# Results for crystals of space group P-3m1 that contain selenium: density, band gap and lattice parameter a

For 6 crystals of space group P-3m1 that contain selenium, the table gives the density, band gap and lattice parameter a as calculated with HSE06 in the unnamed code. Mean atomic masses are given by the formula of each crystal and are not calculated results.

```
crystal	density (g/cm³)	band gap (eV)	a (Å)	mean atomic mass (u)
La2Se3	5.65	2.5	4.8280	102.9
CaCu2Se2	5.42	1.8	4.1145	65.0
MgCdSe2	5.58	1.6	3.9290	73.7
CdPb2SeS2	7.36	1.2	4.1436	111.7
MgPb2SeS2	6.61	0.8	4.0684	97.0
HgPb2SeS2	8.27	0.7	4.1745	126.3
```

As a tendency, the mean atomic mass is higher in those crystals whose lattice parameter a is larger. La2Se3 and CdPb2SeS2 go against this tendency: La2Se3 has the larger lattice parameter a of the two (4.8280 Å against 4.1436 Å), yet its mean atomic mass, 102.9 u, is lower than that of CdPb2SeS2, 111.7 u.

Some of these crystals exist only on paper, and calculations of this kind do not reveal which of them can be made.